### Results for Poisson's ratio, bulk modulus, mean nearest-neighbour distance and maximum zone-centre phonon frequency without LO shift of crystals of space group Pmmm

Calculated values of the Poisson's ratio, bulk modulus, mean nearest-neighbour distance and maximum zone-centre phonon frequency without LO shift are given below for 11 crystals of space group Pmmm. They were obtained with PBEsol, using GPAW 26.7.0.

```
crystal   Poisson's ratio  bulk modulus (GPa)  mean nearest-neighbour distance (Å)  max. phonon at Γ, no LO shift (cm⁻¹)
HfTa3C4             0.214                 322                                2.227                                   686
ZrTa3C4             0.215                 316                                2.228                                   676
Ta3MoC4             0.240                 345                                2.201                                   695
TaCoRhRu            0.278                 287                                2.658                                   232
AlCoCu              0.293                 143                                2.379                                   436
TaW2Mo              0.303                 284                                2.743                                   255
TiVGe2              0.313                 145                                2.564                                   363
ZrTiSi2             0.331                 134                                2.696                                   374
TaNbW2              0.355                 257                                2.772                                   255
TiTaW2              0.365                 235                                2.745                                   284
AlCu2Au             0.379                 150                                2.590                                   285
```

- A tendency is seen for the bulk modulus to decrease as the Poisson's ratio increases: crystals with a higher Poisson's ratio mostly show a lower bulk modulus.
- The tendency does not hold for TaNbW2 and AlCoCu. Here TaNbW2 has the higher Poisson's ratio (0.355, against 0.293 for AlCoCu), but its bulk modulus, 257 GPa, is higher than the 143 GPa found for AlCoCu.
- The highest bulk modulus in the table is found for Ta3MoC4 (345 GPa), and the lowest bulk modulus for ZrTiSi2 (134 GPa).